For 14 crystals that contain barium, I ran PBEsol calculations in VASP and collected the band gap and formation energy in the table below.

\begin{tabular}{lrrr}
\hline
crystal & structure & band gap (eV) & formation energy (eV/atom) \\
\hline
Ba2ScTaO6 & Pmm2 & 1.2 & -3.2711 \\
BaSrBr2F2 & R-3m & 3.0 & -2.8806 \\
BaMo2PbO8 & I-4 & 3.1 & -2.2572 \\
BaBiClO2 & Cmcm & 3.2 & -2.1062 \\
Ba2ReGeO6 & P-3m1 & 0.0 & -2.0470 \\
Ba2ZrHfAg4O8 & P-1 & 2.1 & -2.0254 \\
BaZrCo2O6 & P4/mmm & 0.0 & -1.9592 \\
Ba2ZrHfN4 & P4mm & 1.0 & -1.4463 \\
BaSrBrN & R3m & 1.5 & -1.3642 \\
Ba4NaBi3O & I4/mcm & 0.3 & -1.2525 \\
BaMnAsP & I4/mmm & 0.0 & -0.7415 \\
BaAlCuH6 & F-43m & 0.0 & -0.1771 \\
Ba6InAg & P-6m2 & 0.0 & -0.0576 \\
BaSiSb2 & P3m1 & 0.0 & 0.0452 \\
\hline
\end{tabular}

The extremes of the formation energy are BaSiSb2 at 0.0452 eV/atom and Ba2ScTaO6 at −3.2711 eV/atom. The formation energy and the band gap tend to move in opposite directions in this table. The trend breaks for BaSrBrN and Ba2ReGeO6. Although BaSrBrN has the higher formation energy of the two (−1.3642 eV/atom and −2.0470 eV/atom), its band gap is larger, at 1.5 eV against 0.0 eV.